### Results for crystals of space group Pm: band gaps

Calculated band gaps (method HSE06@PBE, code GPAW) are tabulated for 11 crystals of space group Pm. Structure relaxation was done separately, with r2SCAN+D3(BJ), before these calculations. Unlike the other columns, the mean atomic mass does not come from the calculations but from the formula.

| crystal | band gap (eV) | mean atomic mass (u) |
|---|---|---|
| Ga8Se7S | 1.78 | 71.4 |
| W2Se3S | 1.41 | 106.1 |
| Bi5Sb3Se12 | 1.39 | 117.9 |
| Ga3In5Se5S3 | 1.38 | 79.6 |
| GaIn3Se2S2 | 1.36 | 79.5 |
| Hf2Se3S | 1.30 | 104.3 |
| Sn4Se7S | 1.30 | 88.3 |
| W3MoSe4S4 | 1.27 | 91.0 |
| Zr4Se7S | 1.19 | 79.1 |
| Sb4Te2SeS3 | 0.80 | 91.7 |
| Sb4Te3Se3 | 0.58 | 110.7 |

Ga8Se7S has the largest band gap in the table (1.78 eV), and Sb4Te3Se3 has the smallest band gap (0.58 eV). Sorting by band gap leaves the mean atomic mass without a recognizable pattern.